The table lists the calculated volume per atom, lattice parameter c and formation energy of 20 crystals of space group P4/mcc that contain phosphorus, obtained with PBE in VASP.

```json
[
  {"crystal": "Mn4CoP", "volume per atom (Å³)": 10.9, "c (Å)": 4.552, "formation energy (eV/atom)": -0.068},
  {"crystal": "Cr4NiP", "volume per atom (Å³)": 11.5, "c (Å)": 4.633, "formation energy (eV/atom)": -0.069},
  {"crystal": "V4CoP", "volume per atom (Å³)": 12.7, "c (Å)": 4.712, "formation energy (eV/atom)": -0.387},
  {"crystal": "Ta4NiP", "volume per atom (Å³)": 15.7, "c (Å)": 4.958, "formation energy (eV/atom)": -0.465},
  {"crystal": "NiMo4P", "volume per atom (Å³)": 14.1, "c (Å)": 4.968, "formation energy (eV/atom)": -0.191},
  {"crystal": "Ta4CoP", "volume per atom (Å³)": 15.7, "c (Å)": 4.981, "formation energy (eV/atom)": -0.474},
  {"crystal": "Nb4NiP", "volume per atom (Å³)": 15.9, "c (Å)": 5.011, "formation energy (eV/atom)": -0.452},
  {"crystal": "Ta4MnP", "volume per atom (Å³)": 16.0, "c (Å)": 5.071, "formation energy (eV/atom)": -0.352},
  {"crystal": "Ta4FeP", "volume per atom (Å³)": 15.8, "c (Å)": 5.085, "formation energy (eV/atom)": -0.418},
  {"crystal": "Nb4FeP", "volume per atom (Å³)": 16.0, "c (Å)": 5.115, "formation energy (eV/atom)": -0.388},
  {"crystal": "Hf4NiP", "volume per atom (Å³)": 17.9, "c (Å)": 5.226, "formation energy (eV/atom)": -0.651},
  {"crystal": "Zr4NiP", "volume per atom (Å³)": 18.6, "c (Å)": 5.306, "formation energy (eV/atom)": -0.675},
  {"crystal": "Hf4CoP", "volume per atom (Å³)": 17.9, "c (Å)": 5.344, "formation energy (eV/atom)": -0.629},
  {"crystal": "Zr4CoP", "volume per atom (Å³)": 18.6, "c (Å)": 5.416, "formation energy (eV/atom)": -0.639},
  {"crystal": "Zr4MnP", "volume per atom (Å³)": 19.0, "c (Å)": 5.481, "formation energy (eV/atom)": -0.510},
  {"crystal": "Hf4FeP", "volume per atom (Å³)": 18.2, "c (Å)": 5.484, "formation energy (eV/atom)": -0.556},
  {"crystal": "Zr4FeP", "volume per atom (Å³)": 18.7, "c (Å)": 5.539, "formation energy (eV/atom)": -0.564},
  {"crystal": "Sc4CoP", "volume per atom (Å³)": 19.0, "c (Å)": 5.614, "formation energy (eV/atom)": -0.591},
  {"crystal": "Lu4NiP", "volume per atom (Å³)": 22.3, "c (Å)": 6.150, "formation energy (eV/atom)": -0.595},
  {"crystal": "Tb4CoP", "volume per atom (Å³)": 24.1, "c (Å)": 6.288, "formation energy (eV/atom)": -0.482}
]
```

The formation energy ranges from -0.675 eV/atom for Zr4NiP to -0.068 eV/atom for Mn4CoP. A larger volume per atom mostly goes with a lower formation energy. One exception is Tb4CoP, whose volume per atom (24.1 Å³) is larger than that of Hf4NiP (17.9 Å³) while its formation energy (-0.482 eV/atom) is higher than that of Hf4NiP (-0.651 eV/atom). Likewise, Zr4MnP has a larger volume per atom than Hf4CoP (19.0 Å³ vs. 17.9 Å³) but a higher formation energy (-0.510 eV/atom vs. -0.629 eV/atom). Averaged over the 3 crystals that contain hafnium, the formation energy is -0.612 eV/atom. The remaining crystals average -0.431 eV/atom. Volumes from PBE are typically slightly larger than measured ones, which makes the densities slightly too low.